Logged here are 11 films that contain vanadium with their surface energy and mean nearest-neighbour distance, computed at the MACE-MPA-0 level using MACE.

| crystal | crystal structure | film | surface energy (J/m²) | mean nearest-neighbour distance (Å) |
|---|---|---|---|---|
| Nb4V2C3(110) | C2/m | 9.0 Å | 2.695 | 2.08 |
| V2CoRuSi2(100) | Pmn2_1 | 7.4 Å | 2.454 | 2.35 |
| VMn2Al(110) | Heusler | 10.1 Å | 2.342 | 2.46 |
| VSiC2(11-20) | P3m1 | 7.8 Å | 2.124 | 1.86 |
| TiVSi4(001) | P2/c | 11.5 Å | 2.026 | 2.46 |
| V4Pd5(001) | I4/mmm | 7.4 Å | 1.701 | 2.56 |
| VMnSi4(100) | C2/m | 11.3 Å | 1.532 | 2.45 |
| VRuN(100) | I-4m2 | 10.1 Å | 1.351 | 1.96 |
| V2CN(110) | P4/mmm | 6.2 Å | 1.215 | 1.99 |
| ScVGe4(110) | F222 | 6.6 Å | 1.120 | 2.57 |
| BiVO4(001) | I4_1/a | 11.6 Å | 0.273 | 1.85 |

Mean nearest-neighbour distance runs from 1.85 Å for BiVO4(001) up to 2.57 Å for ScVGe4(110). Surface energy and mean nearest-neighbour distance do not appear to be connected in any clear way across these crystals.